### Table of volume per atom and density: crystals with the fcc structure

Using the unnamed code and PBE0, the volume per atom and density were calculated for 8 crystals with the fcc structure. The results are tabulated below.

```
crystal,volume per atom (Å³),density (g/cm³)
Pt,15.0,21.65
Hf,22.7,13.05
Pd,14.7,12.01
Pb,30.6,11.24
Sb,26.6,7.61
Ti,17.2,4.62
Sr,58.6,2.48
Cs,123.1,1.79
```

In general, the volume per atom falls as the density rises, though not in every case. The trend does not hold for Pb and Ti. Although the density of Pb is higher (11.24 g/cm³ compared with 4.62 g/cm³), its volume per atom of 30.6 Å³ is larger than the 17.2 Å³ of Ti. That Pb is denser than Ti while having the larger volume per atom is explained by its heavier atoms. The mean atomic mass is 207 u for Pb and 48 u for Ti, and density is the ratio of mean atomic mass to volume per atom. The highest density in the table belongs to Pt (21.65 g/cm³), and the lowest to Cs (1.79 g/cm³).